Work function and density of states near the Fermi level of films with (010) faces

Here are 8 films with (010) faces, each with its work function and density of states near the Fermi level. The numbers come from calculations with optB88-vdW, run in SIESTA 5.4.2. These calculations start from structures relaxed with PBE.

| crystal | crystal structure | film | work function (eV) | DOS within 0.2 eV of the Fermi level (states/eV per atom) |
|---|---|---|---|---|
| ZrSiGe(010) | Fdd2 | 6.8 Å | 3.507 | 0.68 |
| HfTiVN3(010) | Imm2 | 6.5 Å | 2.973 | 0.49 |
| ZrNbZn2(010) | Amm2 | 7.9 Å | 3.176 | 1.15 |
| HfTiSi4(010) | Amm2 | 3.6 Å | 4.484 | 0.89 |
| RbRu2Ge2(010) | Fddd | 10.6 Å | 3.392 | 0.64 |
| WMo(010) | Cmmm | 4.5 Å | 4.393 | 0.88 |
| Ti3Ta2Mo5(010) | – | 12 Å, Ta at the surface | 4.485 | 1.10 |
| AlNi2As(010) | Pmc2_1 | 17.0 Å | 4.773 | 0.48 |

Sorting the crystals by work function does not sort them by density of states near the Fermi level in any recognisable way. The work function spans a range from 2.973 eV for HfTiVN3(010) to 4.773 eV for AlNi2As(010).